## Table of band gaps for crystals of space group R-3c

For 6 crystals of space group R-3c I calculated the band gaps with PW91, using Quantum ESPRESSO, and collected the results below. All structures come from an earlier relaxation with PBE. No calculation is behind the mean atomic mass. It is read off the formula.

```
crystal   mean atomic mass (u)  band gap (eV)
Rb4PbCl6                 69.25          4.362
Cs4PbCl6                 86.50          4.272
YScO3                    36.37          3.423
Rh2O3                    50.76          0.573
Rh2S3                    60.40          0.430
Ti2O3                    28.75          0.000
```

Crystals with a higher mean atomic mass mostly have a larger band gap as well, though not in every case. Compare Rh2S3 and YScO3: Rh2S3 has a mean atomic mass of 60.40 u and YScO3 one of 36.37 u, so Rh2S3 has the higher mean atomic mass. Its band gap is smaller, though: 0.430 eV for Rh2S3, 3.423 eV for YScO3. The band gap runs from 0.000 eV for Ti2O3 up to 4.362 eV for Rb4PbCl6. For the 3 crystals that contain oxygen, the band gap averages 1.332 eV. The others average 3.021 eV.

One thing to remember: PW91 tends to underestimate band gaps relative to measurement.